Comparison of films with (11-20) faces that contain nitrogen by band gap and surface energy

The 12 films with (11-20) faces that contain nitrogen in the table were treated with PBEsol in VASP 6.6.1, and their band gap and surface energy are given as calculated.

| crystal | crystal structure | film | band gap (eV) | surface energy (J/m²) |
|---|---|---|---|---|
| Al2InPN2(11-20) | P3m1 | 3.5 Å | 2.0 | 0.76 |
| LuCuIN(11-20) | P3m1 | 7.4 Å | 1.4 | 0.70 |
| ZrNbCN(11-20) | P3m1 | 4.7 Å | 0.0 | 3.19 |
| AlN(11-20) | wurtzite | 9.4 Å | 3.0 | 2.43 |
| ZrHf3N4(11-20) | R-3m | 8.0 Å | 0.0 | 3.05 |
| ZrHfCN(11-20) | R3m | 4.9 Å | 0.0 | 3.51 |
| MgMnMo2N4(11-20) | P-3m1 | 7.1 Å | 0.0 | 2.92 |
| YScInN3(11-20) | P3m1 | 10.0 Å | 1.0 | 2.10 |
| TiNbCN(11-20) | P3m1 | 7.4 Å | 0.0 | 2.65 |
| HfNbCN(11-20) | R3m | 4.8 Å | 0.0 | 3.27 |
| Re3N(11-20) | P-6m2 | 4.2 Å | 0.0 | 3.97 |
| GaBSbN(11-20) | R3m | 3.5 Å | 1.4 | 0.34 |

Ordered by surface energy, the crystals fall roughly into the reverse order of band gap. One departure from this trend concerns AlN(11-20) and LuCuIN(11-20). Although the surface energy of AlN(11-20) is higher (2.43 J/m² versus 0.70 J/m²), its band gap is larger (3.0 eV versus 1.4 eV). Crystals that contain hafnium, 3 in number, average 3.28 J/m² in surface energy, while the remainder average 2.12 J/m².